The data set covers 9 point defects in crystals that contain rhodium. For each of them the table gives the distance to the site's neighbours and maximum atomic spin moment, calculated with PBEsol in the unnamed plane-wave code.

| crystal | crystal structure | defect | mean distance to neighbours (Å) | max. spin moment of an atom (μB) |
|---|---|---|---|---|
| CrRh3 | Cu3Au type | 16.7% Pt | 2.6578 | 1.9 |
| Co3Rh | Cu3Au type | Au-doped, cell of 32 atoms | 2.5643 | 1.7 |
| CoRh | WC type | Ru-doped, cell of 36 atoms | 2.6134 | 2.0 |
| MnInPd2Rh2 | Pm | 25% Au | 2.7686 | 3.5 |
| Al6CuRh | P4/mmm | Fe-doped, cell of 32 atoms | 2.7877 | 2.0 |
| MgRhF6 | R-3 | Sb-doped, cell of 32 atoms | 1.9004 | 0.4 |
| TaAl5Rh4 | P4/mmm | Co-doped, cell of 40 atoms | 2.5699 | 1.8 |
| MnRhSb | half-Heusler | In-doped, cell of 24 atoms | 2.6424 | 3.7 |
| Ti2Rh | I4/mmm | Mn-doped, cell of 27 atoms | 2.8516 | 2.5 |

I find the largest maximum atomic spin moment for In-doped MnRhSb (3.7 μB) and the smallest maximum atomic spin moment for Sb-doped MgRhF6 (0.4 μB). Most crystals with a larger distance to the site's neighbours also come out with a larger maximum atomic spin moment. Against this tendency, the maximum atomic spin moment of Fe-doped Al6CuRh (2.0 μB) is smaller than that of In-doped MnRhSb (3.7 μB), although Fe-doped Al6CuRh has a larger distance to the site's neighbours (2.7877 Å against 2.6424 Å). Ru-doped CoRh and In-doped MnRhSb have nearly the same distance to the site's neighbours (2.6134 Å and 2.6424 Å), but clearly different maximum atomic spin moment: 2.0 μB against 3.7 μB.